**The volume per atom, density and density of states near the Fermi level of crystals of space group P3m1**

We calculated the volume per atom, density and density of states near the Fermi level for 9 crystals of space group P3m1 with LDA in the unnamed code, and the results are listed below.

| crystal | volume per atom (Å³) | density (g/cm³) | DOS within 0.2 eV of the Fermi level (states/eV per atom) |
|---|---|---|---|
| Ge3Pb | 26.213 | 6.7 | 0.173 |
| Ti2Se3S | 19.204 | 5.3 | 0.308 |
| CoPt2W2Si4 | 15.315 | 11.2 | 0.494 |
| Ta3Co2NiSi3 | 14.418 | 10.3 | 0.418 |
| Ti2TaCu3 | 13.827 | 9.4 | 1.017 |
| Hf3Nb3C4 | 13.617 | 10.5 | 0.568 |
| Zr3Ti3C4 | 13.437 | 5.8 | 0.266 |
| Fe3NiPdPt | 12.229 | 11.9 | 0.606 |
| Fe3NiPtRu | 11.756 | 12.3 | 1.261 |

Crystals with a higher density of states near the Fermi level mostly have a higher density as well. Here is one case that does not fit: the density of states near the Fermi level is 1.017 states/eV per atom for Ti2TaCu3 and 0.494 states/eV per atom for CoPt2W2Si4, while the density is 9.4 g/cm³ for Ti2TaCu3 and 11.2 g/cm³ for CoPt2W2Si4, so Ti2TaCu3 has the lower density of the two. Of all the crystals in the table, Fe3NiPtRu has the highest density, 12.3 g/cm³, and Ti2Se3S has the lowest, 5.3 g/cm³. Averaged over the 3 crystals that contain platinum, the density is 11.8 g/cm³. Over all the others, it is 8.0 g/cm³.